## Table of effective hole mass, maximum zone-centre phonon frequency without LO shift and electronic permittivity for crystals of two elements

Table below has 14 crystals of two elements. Columns: effective hole mass, maximum zone-centre phonon frequency without LO shift and electronic permittivity. All values calculated with PBEsol in the unnamed code.

\begin{tabular}{lrrr}
\hline
crystal & hole mass (mₑ) & max. phonon at Γ, no LO shift (cm⁻¹) & electronic relative permittivity \\
\hline
CO2 (P2\_1/c) & 1.7 & 1409.5 & 3.439 \\
TeO3 (R-3c) & 2.5 & 787.0 & 5.344 \\
BaSe (rock salt) & 0.5 & 106.9 & 5.493 \\
Si13Sn (R3) & 0.2 & 500.6 & 14.076 \\
SiC (zinc blende) & 0.5 & 786.3 & 7.057 \\
Sc2O3 (C2/m) & 2.6 & 665.0 & 4.675 \\
GeF2 (Pnma) & 2.9 & 509.9 & 3.152 \\
MgSe (zinc blende) & 0.5 & 269.9 & 4.760 \\
Si3N4 (P6\_3/m) & 1.0 & 1040.2 & 4.317 \\
AlSb (zinc blende) & 0.2 & 311.0 & 11.848 \\
SiS2 (C222\_1) & 1.9 & 551.6 & 5.488 \\
ZnS (zinc blende) & 0.4 & 278.7 & 6.095 \\
TlI (rock salt) & 0.3 & 54.3 & 6.575 \\
SrF2 (Pnma) & 2.0 & 368.5 & 2.457 \\
\hline
\end{tabular}

Si13Sn has the highest electronic permittivity in the table, 14.076. SrF2 has the lowest, 2.457. Where the electronic permittivity is higher, the effective hole mass is mostly smaller. Compare TeO3 and CO2. TeO3 has the higher electronic permittivity, 5.344 against 3.439. But its effective hole mass is larger, 2.5 mₑ against 1.7 mₑ. Similar electronic permittivity, different effective hole mass: BaSe (5.493, 0.5 mₑ) and SiS2 (5.488, 1.9 mₑ).